We calculated the degree of spin polarisation near the Fermi level, maximum atomic spin moment and density of states near the Fermi level of 9 crystals of space group R3m that contain oxygen with PBE, using SIESTA. The results are collected in the table. The mean atomic mass column needs no calculation, since it follows from the formula alone.

```
crystal   degree of spin polarisation (%)  mean atomic mass (u)  max. spin moment of an atom (μB)  DOS within 0.2 eV of the Fermi level (states/eV per atom)
FeAgSeO                              57.1                    65                              3.50                                                        0.8
RuBiO3                               11.3                    72                              0.40                                                        0.6
FeAgSO                               37.9                    53                              2.68                                                        0.6
VBiO3                                98.3                    62                              1.79                                                        0.6
LuCoNiO4                             82.0                    51                              1.58                                                        0.6
LuFeCoO4                             85.5                    51                              3.92                                                        0.5
GaInFeO4                             93.4                    43                              3.69                                                        0.5
MnInO3                               67.2                    44                              3.70                                                        0.2
MnBiO3                              100.0                    62                              3.70                                                        0.1
```

On the whole, a higher density of states near the Fermi level goes together with a smaller maximum atomic spin moment in this table. The tendency does not hold for FeAgSeO and RuBiO3. With 0.8 states/eV per atom against 0.6 states/eV per atom, FeAgSeO has the higher density of states near the Fermi level, but with 3.50 μB against 0.40 μB, its maximum atomic spin moment is larger. The maximum atomic spin moment ranges from 0.40 μB for RuBiO3 to 3.92 μB for LuFeCoO4.

Keep in mind that such calculations cannot tell us whether every one of these crystals can actually be made. Some are known only on paper.